Here is what I got for 9 point defects in crystals that contain oxygen. The table lists their maximum gap near the Fermi level, maximum atomic spin moment and change in volume per atom, all calculated with SCAN in VASP 6.6.1.

```
crystal     crystal structure                     defect  max. gap near the Fermi level (eV)  max. spin moment of an atom (μB)  change in volume (%)
MgAlGaO4                  R3m                      25% N                               1.321                               0.7                 3.588
InGaZnO4                  R3m                      25% N                               0.289                               0.7                 1.816
SnSiO4                   Cmmm                    12.5% N                               1.815                               0.6                 1.841
SiGe2SnO8                Imm2                      25% B                               2.011                               0.6                 0.534
Ba3Hf2SnO9             P4/mmm                    11.1% N                               2.227                               0.6                 1.354
MgCO3                    R-3c  N-doped, cell of 30 atoms                               3.036                               0.6                 0.965
KLaTi2O6               P4/mmm                    4.17% N                               0.929                               0.6                 0.614
CaCO3                    R-3c                     25% Al                               4.332                               0.3                 4.083
Mg7ZnO8                  P2/m                   14.3% Li                               4.817                               0.2                −1.262
```

The maximum atomic spin moment and the maximum gap near the Fermi level run against each other fairly well: a larger maximum atomic spin moment mostly means a smaller maximum gap near the Fermi level, with some exceptions. It doesn't hold for every pair. For MgAlGaO4 with 25% N I get a maximum atomic spin moment of 0.7 μB and a maximum gap near the Fermi level of 1.321 eV, for KLaTi2O6 with 4.17% N a maximum atomic spin moment of 0.6 μB and a maximum gap near the Fermi level of 0.929 eV, so MgAlGaO4 with 25% N has the larger maximum atomic spin moment but its maximum gap near the Fermi level is larger. The maximum gap near the Fermi level ranges from 0.289 eV for InGaZnO4 with 25% N up to 4.817 eV for Mg7ZnO8 with 14.3% Li.